**Sheets that contain lead: calculated electron affinity, ionisation energy and band gap**

This entry collects electron affinity, ionisation energy and band gap for 11 sheets that contain lead. The values come from HSEsol calculations carried out in VASP 6.6.1. The crystal structures were relaxed beforehand with PBE.

| crystal | electron affinity (eV) | ionisation energy (eV) | band gap (eV) |
|---|---|---|---|
| SnPbF8 | 7.60 | 12.1 | 4.5 |
| PbBr2 | 4.24 | 7.8 | 3.5 |
| SnPbBr4 | 4.23 | 7.2 | 2.9 |
| PbI2 | 3.94 | 7.1 | 3.2 |
| SnPbI2Br2 | 4.15 | 6.8 | 2.7 |
| SnPbI4 | 3.92 | 6.6 | 2.7 |
| PbO | 1.82 | 5.2 | 3.4 |
| Pb4SO3 | 2.45 | 4.8 | 2.4 |
| Pb2SO | 2.72 | 4.8 | 2.1 |
| PbS | 2.80 | 4.7 | 1.9 |
| Pb4S3O | 2.87 | 4.4 | 1.5 |

In terms of band gap, SnPbF8 comes top with 4.5 eV and Pb4S3O bottom with 1.5 eV. Where the ionisation energy is higher, the band gap is usually larger too, although the relation is not strict. The tendency does not hold for SnPbBr4 and PbO. Although SnPbBr4 has a higher ionisation energy (7.2 eV, against 5.2 eV for PbO), its band gap of 2.9 eV is smaller than the 3.4 eV of PbO.